## The density, mean nearest-neighbour distance and formation energy of crystals of three elements

This table brings together 15 crystals of three elements and their density, mean nearest-neighbour distance and formation energy. The numbers come from PBE calculations run in VASP. The mean atomic mass is fixed by the formula, so it is not a calculated result like the rest.

\begin{tabular}{lrrrrr}
\hline
crystal & structure & density (g/cm³) & mean nearest-neighbour distance (Å) & formation energy (eV/atom) & mean atomic mass (u) \\
\hline
GeSnPb14 & P-42m & 7.63 & 2.9629 & 0.24 & 193.26 \\
Ge2SnSe3 & Immm & 5.68 & 2.8430 & -0.28 & 83.48 \\
SiGe3Pb4 & Pm & 6.90 & 2.6368 & 0.32 & 134.35 \\
NiCu2Ag & P4/mmm & 9.29 & 2.6343 & 0.13 & 73.41 \\
MnFe2Pd3 & P2/m & 9.45 & 2.6265 & -0.09 & 80.98 \\
LaIrSi3 & I4mm & 7.55 & 2.5499 & -0.86 & 83.08 \\
Al2AsP & Pmmn & 3.81 & 2.5369 & -0.27 & 39.96 \\
Zr2Hf3N5 & C2/m & 11.04 & 2.2590 & -1.76 & 78.80 \\
CoAgP4 & P2\_1/c & 5.28 & 2.2449 & -0.11 & 48.45 \\
NaLi3H4 & Pm-3m & 1.01 & 2.1387 & -0.30 & 5.98 \\
HfV2C3 & C2/m & 8.61 & 2.1223 & -0.57 & 52.73 \\
AlIn7N8 & Pm & 6.38 & 2.1069 & -0.06 & 58.92 \\
LiMnF3 & P6\_322 & 3.51 & 2.0417 & -2.58 & 23.77 \\
Nb5SiC6 & P31m & 6.13 & 2.0388 & -0.25 & 47.06 \\
NbInO4 & Cmmm & 5.90 & 2.0184 & -2.22 & 45.29 \\
\hline
\end{tabular}

Looking down the density column, the largest value belongs to Zr2Hf3N5 (11.04 g/cm³) and the smallest to NaLi3H4 (1.01 g/cm³). A higher mean atomic mass mostly goes with a higher density here, although the trend is not strict.

Ge2SnSe3 goes against this: its mean atomic mass is higher than that of HfV2C3 (83.48 u against 52.73 u), yet its density is lower (5.68 g/cm³ against 8.61 g/cm³). The heavier atoms of Ge2SnSe3 would suggest a higher density, yet it is less dense than HfV2C3. The explanation lies in the volume per atom: 24.393 Å³ for Ge2SnSe3 and 10.171 Å³ for HfV2C3. As density is mean atomic mass over volume per atom, the larger volume decides the outcome.